Listed below are 9 crystals that contain zirconium with their density, mean nearest-neighbour distance and formation energy, as obtained from LDA calculations in GPAW 26.7.0. Mean atomic mass: obtained from the formula, not computed.

<table>
<tr><th>crystal</th><th>structure</th><th>density (g/cm³)</th><th>mean atomic mass (u)</th><th>mean nearest-neighbour distance (Å)</th><th>formation energy (eV/atom)</th></tr>
<tr><td>ZrSiGe2</td><td>Pmm2</td><td>5.8</td><td>66.14</td><td>2.545</td><td>0.1548</td></tr>
<tr><td>Zr3Si5C8</td><td>P-4</td><td>4.4</td><td>31.89</td><td>1.939</td><td>-0.0072</td></tr>
<tr><td>Zr2InAg</td><td>P4mm</td><td>8.4</td><td>101.28</td><td>2.941</td><td>-0.1193</td></tr>
<tr><td>ZrReB4</td><td>P-6m2</td><td>9.3</td><td>53.45</td><td>1.936</td><td>-0.4089</td></tr>
<tr><td>ZrCo6Si4Ge2</td><td>P3m1</td><td>7.6</td><td>54.03</td><td>2.348</td><td>-0.6332</td></tr>
<tr><td>ZrPt2Si2</td><td>I4/mmm</td><td>11.5</td><td>107.51</td><td>2.457</td><td>-0.8739</td></tr>
<tr><td>ZrTiN2</td><td>P4/mmm</td><td>6.7</td><td>41.78</td><td>2.183</td><td>-2.0957</td></tr>
<tr><td>ZrGeO4</td><td>I-4m2</td><td>5.2</td><td>37.98</td><td>1.916</td><td>-2.8149</td></tr>
<tr><td>KLaZr2O6</td><td>I-42m</td><td>5.7</td><td>45.64</td><td>2.166</td><td>-3.5707</td></tr>
</table>

Of all entries, ZrPt2Si2 has the highest density, 11.5 g/cm³, and Zr3Si5C8 the lowest density, 4.4 g/cm³. A higher mean atomic mass mostly goes with a higher density in this set. The tendency does not hold in every case. Compare ZrSiGe2 and ZrReB4: the former has the higher mean atomic mass (66.14 u against 53.45 u), but its density is lower (5.8 g/cm³ against 9.3 g/cm³). Density is mean atomic mass over volume per atom. ZrSiGe2 has the heavier atoms, but they take up more room (19.048 Å³ against 9.550 Å³ for ZrReB4), so ZrSiGe2 is less dense.